Computed values of density and density of states near the Fermi level in crystals of space group Cm

Below are density and density of states near the Fermi level for 14 crystals of space group Cm. Every value is a calculated result. The calculations used r2SCAN and were run in GPAW.

| crystal | density (g/cm³) | DOS within 0.2 eV of the Fermi level (states/eV per atom) |
|---|---|---|
| Ru5Mo | 12.0 | 0.84 |
| W2GeSn3 | 12.0 | 0.20 |
| TaNbN | 11.9 | 0.35 |
| TiWN | 11.3 | 0.34 |
| W3Si4Ge2 | 10.7 | 0.09 |
| TaNbAs2 | 10.1 | 0.50 |
| TaNb3VN5 | 9.3 | 0.09 |
| Cu5Mo | 9.2 | 0.56 |
| Co3RuSi2Ge2 | 7.7 | 0.56 |
| Al2Co4Si3Ge | 6.0 | 0.30 |
| GeSn7 | 5.6 | 0.05 |
| Si2Ge2SnC | 4.9 | 0.11 |
| Ti2Al3Cu | 4.4 | 0.68 |
| BaNaP6 | 3.0 | 0.18 |

In this table, the density of states near the Fermi level and the density show no clear relation. Averaged over the 3 crystals that contain tungsten, the density is 11.3 g/cm³. Averaged over the others, it is 7.6 g/cm³.